Calculated quantities: band gap, density and volume per atom. Set: 7 crystals that contain cadmium. Method: PBEsol+U. Program: unnamed code.

| crystal | band gap (eV) | density (g/cm³) | volume per atom (Å³) |
|---|---|---|---|
| ZnCdTe2 (R3m) | 0.7 | 5.79 | 31.048 |
| Mg3Zn2CdSe6 (P31m) | 1.6 | 4.34 | 25.183 |
| ZnCdSe2 (R3m) | 0.7 | 5.52 | 25.227 |
| CdZnS2 (R3m) | 1.3 | 4.58 | 21.950 |
| Mg3Zn2CdO6 (P31m) | 1.6 | 4.56 | 12.508 |
| Mg3Zn2CdTe6 (P31m) | 1.3 | 4.73 | 31.639 |
| AlInCdO4 (R3m) | 1.0 | 6.18 | 12.219 |

Crystals with a larger band gap mostly have a lower density. AlInCdO4 and ZnCdSe2 deviate from this tendency. AlInCdO4 has the larger band gap of the two (1.0 eV against 0.7 eV), yet its density is higher than that of ZnCdSe2 (6.18 g/cm³ against 5.52 g/cm³). Of the crystals in the table, 3 contain magnesium. Their mean density is 4.54 g/cm³, compared with 5.52 g/cm³ for the others.